Calculated gap between filled and empty levels and defect formation energy of point defects in crystals that contain ruthenium

Using GPAW with PBEsol, we calculated the gap between filled and empty levels and defect formation energy of 8 point defects in crystals that contain ruthenium. The table summarizes the values.

\begin{tabular}{lrrrr}
\hline
crystal & crystal structure & defect & gap between filled and empty levels (eV) & defect formation energy (eV) \\
\hline
TiRuTe & half-Heusler & Te vacancy, cell of 23 atoms & 0.132 & 5.37 \\
RuS2 & Pa-3 & Ru vacancy, cell of 23 atoms & 0.000 & 3.70 \\
Al2Ru & I4/mmm & Al-on-Ru antisite, −0.5\% biaxial strain in the (001) plane, cell of 27 atoms & 0.000 & 3.54 \\
RuSi & P2\_13 & Si vacancy, cell of 31 atoms & 0.000 & 3.18 \\
Ru4Si3Ge & R3 & Ru vacancy (next to 1 Ge, 6 Ru and 6 Si), cell of 31 atoms & 0.000 & 1.52 \\
Ru4SiGe3 & R3 & Ge-on-Si antisite, cell of 32 atoms & 0.142 & 0.65 \\
RuAs2 & Pnnm & O interstitial, cell of 25 atoms & 0.285 & 0.52 \\
FeRuS4 & P2/m & Fe-on-Ru antisite, +1.5\% biaxial strain in the (010) plane, cell of 24 atoms & 0.658 & -0.01 \\
\hline
\end{tabular}

The gap between filled and empty levels and the defect formation energy mostly move in opposite directions. A crystal with a larger gap between filled and empty levels usually has a lower defect formation energy. One exception: the Te vacancy in TiRuTe has a larger gap between filled and empty levels than the Si vacancy in RuSi (0.132 eV against 0.000 eV), while the defect formation energy of the Te vacancy in TiRuTe is higher (5.37 eV against 3.18 eV). Each defect is neutral, and the pure elements serve as the source and sink for the atoms exchanged.